**Band gap, electron affinity and ionisation energy of films that contain oxygen**

Calculation setup: PW91, code SIESTA 5.4.2. The table gives band gap, electron affinity and ionisation energy for 13 films that contain oxygen. Structures were not relaxed at this level but taken from a PBEsol relaxation.

```
crystal	crystal structure	film	band gap (eV)	electron affinity (eV)	ionisation energy (eV)
SiO2(0001)	P3_221	7.3 Å	3.722	4.855	8.577
SiGeO4(001)	P2_1	7.0 Å	2.814	5.175	7.989
LaTaSi2O8(100)	I-4m2	6.9 Å	3.158	4.035	7.193
Ga2O3(100)	C2/m	6.0 Å	2.214	4.864	7.077
YNbO4(001)	P2/c	7.9 Å	3.514	3.553	7.067
V2O5(010)	Pmmn	5.8 Å	1.588	4.838	6.426
MnO2(001)	Pnma	7.0 Å	0.504	5.851	6.356
Si4AsN3O2(110)	–	9 Å, As at the surface	0.872	4.580	5.452
RhAgO2(10-10)	P6_3/mmc	5.3 Å	0.260	4.486	4.747
Ba2YNbO6(110)	Fm-3m	6.0 Å	2.693	2.019	4.712
Ba2LaTaO6(010)	C2/m	12.1 Å	2.765	1.937	4.702
MgZnO2(010)	C2/m	4.5 Å	0.193	3.853	4.046
Li2MnO2(0001)	P-3m1	10.5 Å	0.992	0.685	1.677
```

The largest band gap in the table belongs to SiO2(0001) (3.722 eV), the smallest to MgZnO2(010) (0.193 eV). Crystals with a higher ionisation energy tend to have a larger band gap as well, though not without exceptions.

Compare MnO2(001) with Ba2LaTaO6(010): ionisation energy 6.356 eV against 4.702 eV, so MnO2(001) has the higher ionisation energy. Its band gap, 0.504 eV, is still smaller than the 2.765 eV of Ba2LaTaO6(010). The ionisation energy of RhAgO2(10-10) (4.747 eV) is close to that of Ba2LaTaO6(010) (4.702 eV). Their band gap values, 0.260 eV and 2.765 eV, are not.